## Computed minimum direct gap and volume per atom, crystals of space group P4mm

This table collects minimum direct gap and volume per atom for 12 crystals of space group P4mm, all obtained from rVV10 calculations in VASP.

| crystal | minimum direct gap (eV) | volume per atom (Å³) |
|---|---|---|
| ZnSnO2 | 1.8 | 17.352 |
| SrTi2PbO6 | 2.4 | 12.568 |
| SnPbO2 | 1.8 | 19.592 |
| ZrSnPb2O6 | 2.4 | 14.655 |
| MgSnO2 | 1.9 | 18.004 |
| ZrHfPb2O6 | 2.3 | 14.803 |
| MgSn3O4 | 1.8 | 18.244 |
| Ca2TiSnO6 | 2.6 | 13.653 |
| In2CdSnO4 | 0.3 | 18.175 |
| ZnPbO2 | 1.7 | 16.603 |
| CdSnO2 | 1.2 | 17.969 |
| ZrTiPb2O6 | 2.8 | 14.128 |

SnPbO2 has the largest volume per atom in the table, 19.592 Å³, and SrTi2PbO6 the smallest, 12.568 Å³. Most crystals with a larger volume per atom show a smaller minimum direct gap. The tendency does not hold for SnPbO2 and CdSnO2. Although SnPbO2 has the larger volume per atom, 19.592 Å³ against 17.969 Å³, its minimum direct gap of 1.8 eV is larger than the 1.2 eV of CdSnO2. Averaged over the 3 crystals that contain titanium, the volume per atom is 13.450 Å³. Over the remaining crystals it is 17.266 Å³.